Calculated formation energy and density across crystals of space group C222

Using r2SCAN in GPAW, we calculated the formation energy and density of 15 crystals of space group C222, and the results are listed below. The column for mean atomic mass is taken from the formula of each crystal, not from the calculations.

```
crystal	formation energy (eV/atom)	mean atomic mass (u)	density (g/cm³)
ZrTi2TaSi4Ge4	-0.4212	64	6.834
ZrTi3S8	-1.4456	41	3.220
Al8CuAg3	0.0374	50	4.990
TiTaSi3Ge	-0.4312	64	7.274
ZrTi3O8	-3.3906	30	4.131
Hf3TaSi8	-0.4695	78	8.332
ZrTi3Se8	-1.1757	72	4.995
Ge5Pb3	0.2928	123	8.540
Hf3NbSi8	-0.4908	71	7.533
Ti2GeO6	-2.6716	29	2.589
ZrTiNb2Si8	-0.5224	46	5.096
W2MoSi6	-0.3009	70	8.712
TaNb2Ge6	-0.3016	89	9.210
Ti2NbVSi8	-0.4971	39	4.653
YNb2V4Sn6	-0.2886	92	7.796
```

For density, the extremes are TaNb2Ge6 (9.210 g/cm³), with the highest value, and Ti2GeO6 (2.589 g/cm³), with the lowest value. On the whole, density and mean atomic mass go together here: where the density is higher, the mean atomic mass is usually higher too. Exceptions exist. Take TiTaSi3Ge: its density, 7.274 g/cm³, is higher than that of ZrTi3Se8, 4.995 g/cm³. Yet its mean atomic mass, 64 u, is lower than that of ZrTi3Se8, 72 u. The lower density of ZrTi3Se8 compared with TiTaSi3Ge is explained by volume per atom. Its atoms occupy 24.008 Å³ each, against 14.674 Å³ in TiTaSi3Ge, which more than offsets their higher mass. Density is simply mean atomic mass over volume per atom. The same happens with W2MoSi6 and YNb2V4Sn6: W2MoSi6 has a higher density than YNb2V4Sn6 (8.712 g/cm³ vs. 7.796 g/cm³) but a lower mean atomic mass (70 u vs. 92 u). YNb2V4Sn6 has the heavier atoms, yet it is less dense than W2MoSi6. Its atoms take up more room, 19.510 Å³ per atom compared with 13.388 Å³, and that fully accounts for the result, because density is mean atomic mass over volume per atom. The 8 crystals that contain titanium have a mean density of 4.849 g/cm³. The rest average 7.873 g/cm³.

These calculations do not tell us whether all of these crystals can actually be made, and some of them exist only on paper.